This table gathers calculated values of the mean nearest-neighbour distance, Fermi velocity and density for 11 crystals of two elements. All of them come from PW91 calculations run in GPAW.

```
crystal,mean nearest-neighbour distance (Å),mean Fermi velocity (×10⁵ m/s),density (g/cm³)
RuSi2 (fluorite),2.47,5.52,5.7
ZnCu (CsCl type),2.57,12.86,8.2
LaH2 (fluorite),2.45,4.95,5.2
Al2Si (CdI2 type),2.76,13.58,2.9
VAl3 (I4/mmm),2.67,2.11,3.7
GaP (rock salt),2.59,8.04,4.8
TaGa (P4/mmm),2.85,6.14,12.4
LaSe (rock salt),3.05,6.50,6.4
LaZn (CsCl type),3.25,4.06,6.4
InTe (CsCl type),3.35,7.12,6.9
NbCu (NiAs type),2.49,2.63,7.8
```

The Fermi velocity gives little indication of the mean nearest-neighbour distance here, since the two do not follow each other in any clear way. Of the crystals in the table, Al2Si has the highest Fermi velocity, at 13.58 ×10⁵ m/s, and VAl3 the lowest Fermi velocity, at 2.11 ×10⁵ m/s.